# Crystals that contain germanium: Fermi velocity and density of states near the Fermi level

We calculated the Fermi velocity and density of states near the Fermi level of 10 crystals that contain germanium with LDA. The calculations used SIESTA 5.4.2. The table gives the results. The structures come from an earlier relaxation with PBE. The mean atomic mass is not a calculated result. It follows from the formula.

| crystal | structure | mean Fermi velocity (×10⁵ m/s) | mean atomic mass (u) | DOS within 0.2 eV of the Fermi level (states/eV per atom) |
|---|---|---|---|---|
| Ti2SiGe | C2/m | 3.2 | 49.11 | 0.56 |
| GePb | I-4m2 | 11.2 | 139.91 | 0.55 |
| HfTiGe2 | Amm2 | 4.1 | 92.90 | 0.46 |
| NbInGeC | R3m | 5.7 | 73.09 | 0.45 |
| NbGaGeC | R3m | 6.0 | 61.82 | 0.43 |
| NbAuGeC | R3m | 5.1 | 93.63 | 0.43 |
| NbTlGeC | R3m | 5.8 | 95.48 | 0.41 |
| NiPdGe2 | Pmm2 | 6.2 | 77.59 | 0.30 |
| SiGeSn2 | P3m1 | 4.2 | 84.53 | 0.24 |
| WSiGe | I4mm | 4.7 | 94.85 | 0.19 |

The density of states near the Fermi level is highest for Ti2SiGe, at 0.56 states/eV per atom, and lowest for WSiGe, at 0.19 states/eV per atom. In this table, mean atomic mass and density of states near the Fermi level show no clear relation.

With similar mean atomic masses of 93.63 u and 94.85 u, NbAuGeC and WSiGe still differ in density of states near the Fermi level, at 0.43 states/eV per atom and 0.19 states/eV per atom. Along NbGaGeC 0.43 states/eV per atom, NbInGeC 0.45 states/eV per atom, NbTlGeC 0.41 states/eV per atom, the density of states near the Fermi level changes direction. The series differs in one element, which moves down its group.